**Computed values for crystals of space group Pmn2_1: volume per atom and minimum direct gap**

The table below lists the volume per atom and minimum direct gap of 8 crystals of space group Pmn2_1, all calculated with PBE in SIESTA 5.4.2.

| crystal | volume per atom (Å³) | minimum direct gap (eV) |
|---|---|---|
| In2PCl | 26.6 | 0.5 |
| Ga2PCl | 22.0 | 0.7 |
| FeSeS | 15.3 | 0.9 |
| Al2PCl | 26.2 | 1.7 |
| AlGaO3 | 13.9 | 2.3 |
| TaNbO5 | 14.2 | 2.7 |
| HfTiO4 | 19.1 | 3.4 |
| AlHO2 | 7.2 | 5.8 |

Crystals with a larger minimum direct gap tend to have a smaller volume per atom, though the rule is not without exceptions. Compare HfTiO4 with AlGaO3. The minimum direct gap is 3.4 eV for HfTiO4 and 2.3 eV for AlGaO3, so that of HfTiO4 is larger. Even so, the volume per atom of HfTiO4, 19.1 Å³, is larger than that of AlGaO3, 13.9 Å³. Consider the series Al2PCl 26.2 Å³, Ga2PCl 22.0 Å³, In2PCl 26.6 Å³. One element is replaced by the next one down its group, but the volume per atom does not change in one direction throughout.